In the table that follows, each of 12 films that contain indium is listed with its surface energy and mean nearest-neighbour distance, as calculated in UPET with PET-MAD-S 1.6.

```
crystal             crystal structure    film  surface energy (J/m²)  mean nearest-neighbour distance (Å)
InCuSe2(11-20)                   P3m1   4.1 Å                    0.3                               2.4282
In2BiP(11-20)                     R3m   4.4 Å                    0.3                               2.6070
AlGa2In2Sb5(11-20)                R3m   4.5 Å                    0.4                               2.6687
NaInSe2(11-20)                   R-3m   9.9 Å                    0.5                               2.7068
InBAsP(100)                    Pmn2_1   3.7 Å                    0.6                               2.0742
La2InNi2(100)                  P4/mbm  11.3 Å                    1.0                               2.6844
InPd3(111)                 Cu3Au type   4.5 Å                    1.3                               2.7683
InN(11-20)                   wurtzite   8.8 Å                    1.5                               2.1129
Na3In2CoO6(010)                  C2/m   4.7 Å                    1.5                               2.0656
ScInN2(11-20)                    P3m1   7.1 Å                    1.6                               2.0633
GaIn2N3(100)                    I-4m2   5.2 Å                    1.6                               2.0042
Ga2InN3(10-10)                  P-3m1   8.0 Å                    2.2                               1.9461
```

Broadly speaking, the crystals with a larger mean nearest-neighbour distance are those with a lower surface energy, though the link is a tendency rather than a rule. One exception is InPd3(111) compared with InCuSe2(11-20). Its mean nearest-neighbour distance of 2.7683 Å exceeds the 2.4282 Å of InCuSe2(11-20), while its surface energy of 1.3 J/m² is higher than the 0.3 J/m² of InCuSe2(11-20). The mean nearest-neighbour distance is largest for InPd3(111), at 2.7683 Å, and smallest for Ga2InN3(10-10), at 1.9461 Å. Compare InBAsP(100) and Na3In2CoO6(010). Their mean nearest-neighbour distance is almost equal (2.0742 Å and 2.0656 Å), while the surface energy is 0.6 J/m² for the first and 1.5 J/m² for the second.